Table of crystals that contain oxygen with volume per atom and effective hole mass

Below are 7 crystals that contain oxygen. Their volume per atom and effective hole mass were calculated with optB88-vdW. The program was CP2K. Unlike the other values, the mean atomic mass is fixed by the formula.

```json
[
  {"crystal": "CO2 (C2/c)", "volume per atom (Å³)": 7.82, "mean atomic mass (u)": 14.7, "hole mass (mₑ)": 1.961},
  {"crystal": "GeO (Pnma)", "volume per atom (Å³)": 16.76, "mean atomic mass (u)": 44.3, "hole mass (mₑ)": 0.576},
  {"crystal": "SnO2 (I4_1/amd)", "volume per atom (Å³)": 14.41, "mean atomic mass (u)": 50.2, "hole mass (mₑ)": 4.685},
  {"crystal": "TeO2 (P4_12_12)", "volume per atom (Å³)": 15.31, "mean atomic mass (u)": 53.2, "hole mass (mₑ)": 1.748},
  {"crystal": "CdSnO2 (P4/nmm)", "volume per atom (Å³)": 17.47, "mean atomic mass (u)": 65.8, "hole mass (mₑ)": 0.872},
  {"crystal": "HfO2 (I4_1/amd)", "volume per atom (Å³)": 13.88, "mean atomic mass (u)": 70.2, "hole mass (mₑ)": 1.804},
  {"crystal": "BaSnO2 (P4mm)", "volume per atom (Å³)": 19.16, "mean atomic mass (u)": 72.0, "hole mass (mₑ)": 0.986}
]
```

Crystals with a larger effective hole mass mostly have a smaller volume per atom. Not every pair follows the trend. For BaSnO2, the effective hole mass is 0.986 mₑ and the volume per atom is 19.16 Å³. For GeO, they are 0.576 mₑ and 16.76 Å³. So BaSnO2 has the larger effective hole mass but the larger volume per atom. The effective hole mass ranges from 0.576 mₑ for GeO to 4.685 mₑ for SnO2.